A table of maximum atomic spin moment, distance to the site's neighbours, density of states near the Fermi level and change in volume per atom for point defects in crystals that contain cobalt

Using Quantum ESPRESSO with PBEsol, the maximum atomic spin moment, distance to the site's neighbours, density of states near the Fermi level and change in volume per atom were calculated for 7 point defects in crystals that contain cobalt, and the table below gives the values.

| crystal | crystal structure | defect | max. spin moment of an atom (μB) | mean distance to neighbours (Å) | DOS within 0.4 eV of the Fermi level (states/eV per atom) | change in volume (%) |
|---|---|---|---|---|---|---|
| Mn2Co3Au3 | P-4m2 | 16.7% Ni | 3.605 | 2.616 | 0.779 | −0.1 |
| NbCo2Ni | P4/mmm | 12.5% Zr | 0.489 | 2.588 | 0.753 | 0.8 |
| FeCo | R-3m | Ni-doped, cell of 32 atoms | 2.459 | 2.460 | 1.154 | −0.3 |
| Fe5Co4Ni | P4/mmm | 20% Cu | 2.735 | 2.450 | 0.817 | −0.4 |
| Co5Cu | P-62m | 25% Ni | 1.689 | 2.445 | 0.850 | −0.4 |
| ZrCo2 | cubic Laves | Al-doped, cell of 24 atoms | 0.001 | 2.430 | 1.205 | 1.5 |
| CaCo2As2 | I4/mmm | Cu-doped, cell of 25 atoms | 0.638 | 2.372 | 0.670 | 0.7 |

In most cases, a crystal with a larger maximum atomic spin moment has a smaller change in volume per atom. Against this trend, Mn2Co3Au3 with 16.7% Ni has a larger maximum atomic spin moment than Co5Cu with 25% Ni (3.605 μB and 1.689 μB), but a change in volume per atom that is larger, −0.1 % as opposed to −0.4 %. With 3.605 μB, Mn2Co3Au3 with 16.7% Ni shows the largest maximum atomic spin moment of the set, whereas Al-doped ZrCo2, at 0.001 μB, shows the smallest maximum atomic spin moment.